### A computational survey of transverse speed of sound, bulk modulus, density and estimated Vickers hardness in crystals of four elements

This table collects PET-OMAD-S results for the transverse speed of sound, bulk modulus, density and estimated Vickers hardness of 14 crystals of four elements. I performed the calculations with UPET 0.3.1.

```
crystal,transverse speed of sound (km/s),bulk modulus (GPa),density (g/cm³),estimated Vickers hardness (GPa)
AlGa2In3N6 (Cm),3.468,155,6.2,11.4
SiGe4SnC6 (Cm),4.734,172,5.7,19.4
Ga4In3As5N2 (R3m),1.913,71,5.7,3.2
SiGeSnN4 (I2_12_12_1),3.714,173,5.5,11.5
In7SbAs5P (R3m),2.112,53,5.5,3.7
AlB4Sb3As2 (Imm2),3.342,97,5.5,9.2
In4SbAsP2 (Cm),2.171,54,5.3,3.8
AlGa2In3As6 (C222),2.358,59,5.2,4.4
Ga3SbAsP (Cm),2.701,61,5.1,5.7
GaIn3As2P2 (Pm),2.384,61,5.1,4.4
AlGa3InP5 (R3m),3.171,75,4.0,6.0
Al2BAs2P (Imm2),3.717,88,3.7,7.6
Al7InAs3P5 (Cm),3.408,74,3.2,5.7
Al4GaInP6 (C222),3.558,79,3.1,6.0
```

The bulk modulus ranges from 53 GPa for In7SbAs5P to 173 GPa for SiGeSnN4. A higher bulk modulus mostly goes along with a higher estimated Vickers hardness in this set. An exception: Ga4In3As5N2 has a higher bulk modulus than AlGa2In3As6 (71 GPa against 59 GPa), yet its estimated Vickers hardness of 3.2 GPa is lower than the 4.4 GPa of AlGa2In3As6. Although the bulk modulus of SiGe4SnC6 (172 GPa) is close to that of SiGeSnN4 (173 GPa), their estimated Vickers hardnesses differ markedly, at 19.4 GPa and 11.5 GPa. The mean bulk modulus is 69 GPa for the 9 crystals that contain arsenic and 131 GPa for those that do not. The calculations say nothing about whether each of these crystals can be produced, and some have so far only been described on paper.